### Point defects in crystals that contain strontium compared by maximum gap near the Fermi level, distance to the site's neighbours and change in volume per atom

This table covers 9 point defects in crystals that contain strontium. Their maximum gap near the Fermi level, distance to the site's neighbours and change in volume per atom were calculated in VASP at the PBEsol level.

\begin{tabular}{lrrrrr}
\hline
crystal & crystal structure & defect & max. gap near the Fermi level (eV) & mean distance to neighbours (Å) & change in volume (\%) \\
\hline
SrZnNF & P4/nmm & 25\% La & 1.32 & 2.423 & 0.447 \\
SrF2 & Pnma & S-doped, cell of 24 atoms & 4.56 & 2.846 & 5.133 \\
Sr6GaN5 & P6\_3/mcm & Y-doped, cell of 24 atoms & 0.34 & 2.296 & -1.957 \\
SrMgSe2 & R-3m & 12.5\% Br, −1.5\% biaxial strain in the (0001) plane & 2.23 & 3.008 & 0.865 \\
SrLiIn3P4 & P-43m & 8.33\% Cd & 0.45 & 2.627 & 0.038 \\
Sr2ZrSnO6 & I4/m & Bi-doped, cell of 30 atoms & 3.03 & 2.728 & 0.097 \\
SrCd2As2 & P-3m1 & La-doped, +1.2\% biaxial strain in the (0001) plane, cell of 30 atoms & 0.24 & 3.097 & -0.912 \\
BaSrZrTiO6 & F-43m & Ta-doped, cell of 40 atoms & 2.54 & 1.981 & 1.296 \\
BaSrBrN & R3m & O-doped, cell of 28 atoms & 1.38 & 2.711 & -1.412 \\
\hline
\end{tabular}

Looking across the table, change in volume per atom and maximum gap near the Fermi level mostly move together, a larger change in volume per atom usually meaning a larger maximum gap near the Fermi level. Compare SrMgSe2 with 12.5% Br and Bi-doped Sr2ZrSnO6: SrMgSe2 with 12.5% Br has the larger change in volume per atom, 0.865 % against 0.097 %, yet its maximum gap near the Fermi level of 2.23 eV is smaller than the 3.03 eV found for Bi-doped Sr2ZrSnO6. In this set, the maximum gap near the Fermi level is largest for S-doped SrF2 (4.56 eV) and smallest for La-doped SrCd2As2 (0.24 eV).